## Survey of films with (010) faces that contain sulfur: ionisation energy, band gap, electron affinity and surface energy

This table gives calculated ionisation energy, band gap, electron affinity and surface energy for 13 films with (010) faces that contain sulfur. The method is PBE, and the program is GPAW.

| crystal | crystal structure | film | ionisation energy (eV) | band gap (eV) | electron affinity (eV) | surface energy (J/m²) |
|---|---|---|---|---|---|---|
| AgBiS(010) | Pnma | 4.4 Å | 5.052 | 0.485 | 4.6 | 0.204 |
| CuAgS(010) | Cmcm | 6.8 Å | 4.930 | 0.685 | 4.2 | 0.253 |
| SbAsTe2S(010) | C2/m | 8.1 Å | 4.618 | 1.003 | 3.6 | 0.269 |
| GeSnS2(010) | Cm | 7.9 Å | 4.771 | 1.050 | 3.7 | 0.100 |
| Cs2Rb2Se3S3(010) | Cm | 11.9 Å | 4.439 | 1.086 | 3.4 | 0.178 |
| Ag2S(010) | Cmcm | 14.8 Å | 5.443 | 1.199 | 4.2 | 0.128 |
| BaSeS(010) | Cc | 9.8 Å | 4.364 | 1.267 | 3.1 | 0.501 |
| Cd5Se2S3(010) | Cm | 8.5 Å | 5.891 | 1.527 | 4.4 | 0.304 |
| ZnCd2Te2S(010) | Cm | 8.8 Å | 5.535 | 1.638 | 3.9 | 0.298 |
| Na2S(010) | Pnma | 4.3 Å | 3.195 | 1.643 | 1.6 | 0.299 |
| Zn6Se5S(010) | Cm | 12.1 Å | 5.759 | 1.739 | 4.0 | 0.316 |
| Zn2SeS(010) | Pmc2_1 | 6.8 Å | 5.676 | 1.836 | 3.8 | 0.296 |
| Cd4SeS3(010) | Cm | 4.2 Å | 6.077 | 2.273 | 3.8 | 0.245 |

Crystals with a higher ionisation energy mostly have a larger electron affinity as well. The tendency does not hold for Cd4SeS3(010) and AgBiS(010). The ionisation energy of Cd4SeS3(010) is higher (6.077 eV against 5.052 eV), but its electron affinity is smaller (3.8 eV against 4.6 eV). A mean electron affinity of 4.3 eV holds for the 3 crystals that contain silver, against 3.5 eV for the rest.